## Results for point defects in crystals that contain zirconium: change in volume per atom, maximum atomic spin moment and maximum gap near the Fermi level

Listed below are 7 point defects in crystals that contain zirconium together with their change in volume per atom, maximum atomic spin moment and maximum gap near the Fermi level. Each value comes from a calculation with PBE in VASP.

```
crystal     crystal structure                                            defect  change in volume (%)  max. spin moment of an atom (μB)  max. gap near the Fermi level (eV)
ZrO2                 P4_2/nmc                                             25% N                 2.896                              0.53                               1.014
ZrSi5N8                   I-4                         V-doped, cell of 28 atoms                 0.953                              0.87                               1.068
SrZrO3       cubic perovskite                                           8.33% N                 0.926                              0.39                               2.756
BaZrO3                   Cmmm  4.17% N, +0.8% biaxial strain in the (110) plane                 0.097                              0.47                               2.091
ZrHf3O8                  Pmm2                        Nb-doped, cell of 24 atoms                −0.170                              0.74                               3.318
ZrHfSi2O8               I-4m2                         B-doped, cell of 48 atoms                −1.212                              0.18                               4.332
NaZr2CoF11               C2/m                                           9.09% O                −2.296                              3.04                               2.817
```

The largest change in volume per atom in the table belongs to ZrO2 with 25% N (2.896 %), and the smallest belongs to NaZr2CoF11 with 9.09% O (−2.296 %). The maximum gap near the Fermi level and the change in volume per atom mostly move in opposite directions. A crystal with a larger maximum gap near the Fermi level usually has a smaller change in volume per atom. Comparing SrZrO3 with 8.33% N with BaZrO3 with 4.17% N shows an exception. The maximum gap near the Fermi level of SrZrO3 with 8.33% N is larger (2.756 eV against 2.091 eV), while its change in volume per atom is larger (0.926 % against 0.097 %).